In SIESTA, we ran WC calculations on 6 crystals that contain lanthanum. The table holds the resulting formation energy, volume per atom and density. You do not need a calculation for the mean atomic mass: it is determined by the formula alone.

| crystal | structure | formation energy (eV/atom) | volume per atom (Å³) | density (g/cm³) | mean atomic mass (u) |
|---|---|---|---|---|---|
| LaZn2SnAs | P4/nmm | -0.4720 | 21.7 | 7.08 | 92.66 |
| LaH2 | fluorite | -0.7370 | 14.6 | 5.34 | 46.98 |
| La4Sn3 | I-43d | -0.7854 | 32.7 | 6.62 | 130.25 |
| LaAgO3 | cubic perovskite | -1.6120 | 13.4 | 7.31 | 58.96 |
| Sr2LaTaO6 | Pmm2 | -3.1982 | 16.9 | 5.79 | 59.11 |
| LaYAl2O6 | Imm2 | -3.4913 | 10.6 | 5.94 | 37.78 |

Of all crystals in the table, La4Sn3 has the largest volume per atom (32.7 Å³), and LaYAl2O6 has the smallest volume per atom (10.6 Å³). Crystals with a higher mean atomic mass tend to have a larger volume per atom as well. Not every pair fits. Take LaAgO3 (mean atomic mass 58.96 u, volume per atom 13.4 Å³) and LaH2 (mean atomic mass 46.98 u, volume per atom 14.6 Å³): LaAgO3 has the higher mean atomic mass, yet its volume per atom is smaller. Averaged over the 3 crystals that contain oxygen, the volume per atom comes to 13.6 Å³. The other crystals average 23.0 Å³.